I used SIESTA with optB88-vdW to calculate the band gap and formation energy of the 7 crystals of space group C2 in this table.

```
crystal,band gap (eV),formation energy (eV/atom)
TaAl2W3Mo2,0.00,-0.1358
TaNb2Al2W3,0.00,-0.0978
MgZnCo2F10,0.20,-2.4264
Si5Ge7,0.49,0.0235
MgZnFe2F10,1.06,-2.6812
Na2TaNbO6,3.71,-2.8201
NaLiTaNbO6,3.74,-2.8466
```

On the whole, the band gap is smaller where the formation energy is higher. Si5Ge7 and TaAl2W3Mo2 go against this. Si5Ge7 has the higher formation energy of the two, 0.0235 eV/atom compared with -0.1358 eV/atom, but its band gap, 0.49 eV, is larger than the 0.00 eV of TaAl2W3Mo2. Among the entries, 3 crystals contain niobium. Their mean band gap is 2.48 eV, while the others average 0.44 eV.